# Crystals of space group P4/mmm: bulk modulus, formation energy and elastic constant C33

This table covers 13 crystals of space group P4/mmm. It shows bulk modulus, formation energy and elastic constant C33. Each value is a MACE-MPA-0 result from MACE.

```
crystal,bulk modulus (GPa),formation energy (eV/atom),C33 (GPa)
TaCo6Mo,228,-0.1218,342
InNi6As,174,-0.1265,245
Ni6PtSn,188,-0.1113,256
CuRu,204,0.3775,228
Y2PCl3,54,-1.8790,171
ZnAlNi6C2,182,-0.1526,317
Cu6PbSb,93,0.1670,128
Sr2NbBiO6,120,-2.4057,234
Al2CoRh,197,-0.8266,312
FePt,208,-0.2347,247
MnCo2Ni2Pt2Ru,210,-0.0440,276
LiInS,26,-0.5427,104
Ni4Cu5Pt,163,0.0415,174
```

The highest elastic constant C33 belongs to TaCo6Mo (342 GPa). The lowest elastic constant C33 belongs to LiInS (104 GPa). Bulk modulus and elastic constant C33 tend to move together. Where the bulk modulus is higher, the elastic constant C33 is mostly higher.

Take FePt and ZnAlNi6C2. FePt has the higher bulk modulus, 208 GPa against 182 GPa. But its elastic constant C33 is lower, 247 GPa against 317 GPa. Another case goes against the trend. Compare CuRu with InNi6As. For bulk modulus, CuRu leads with 204 GPa, while InNi6As has 174 GPa. For elastic constant C33, the order does not follow: CuRu has 228 GPa, InNi6As has 245 GPa, so the value for CuRu is lower. The 3 crystals that contain cobalt have a mean elastic constant C33 of 310 GPa. The others average 210 GPa.